Here we look at 14 crystals that contain cadmium. Their band gaps were calculated with HSE06@PBE, using GPAW, and are given in the table. Before these calculations, the crystal structures had been relaxed with PBEsol. Only the mean atomic mass is not a calculated result here. It follows from the formula alone.

```
crystal        structure  mean atomic mass (u)  band gap (eV)
Zn3CdTe3Se          P3m1                 96.29           1.00
Cd4Te3S               Cm                108.06           1.12
Cs2CdPbCl6        P4/mmm                 79.81           1.91
Mg3Cd5O8              Pm                 47.68           1.93
MgCdSe2              R3m                 73.66           2.19
CdZnS2               R3m                 60.48           2.37
Al2CdTe4             I-4                 96.68           2.39
Mg2Zn3CdS6          P3m1                 45.79           2.87
Mg2ZnCdO4          P-4m2                 36.30           2.98
BaCdC2S2N2Cl2         Pm                 43.68           3.60
YCdBrO2           P2_1/m                 62.64           3.81
Mg4ZnCdO6           P2/m                 30.92           4.08
SrCdF4            P4/mmm                 46.00           6.14
Mg3CdF8             Pmmm                 28.11           6.98
```

The largest band gap we found belongs to Mg3CdF8, at 6.98 eV. The smallest belongs to Zn3CdTe3Se, at 1.00 eV. Most of the time, the crystals whose mean atomic mass is higher are the ones whose band gap is smaller. This does not hold for Al2CdTe4 and Mg3Cd5O8, though: the mean atomic mass of Al2CdTe4 is higher (96.68 u compared with 47.68 u), yet its band gap is larger than that of Mg3Cd5O8 (2.39 eV compared with 1.93 eV). YCdBrO2 and Mg2Zn3CdS6 also break the pattern: YCdBrO2 has the higher mean atomic mass (62.64 u against 45.79 u), yet its band gap of 3.81 eV is larger than the 2.87 eV of Mg2Zn3CdS6. The mean atomic mass is almost the same for Mg2Zn3CdS6 (45.79 u) and SrCdF4 (46.00 u), while the band gap differs clearly: 2.87 eV against 6.14 eV.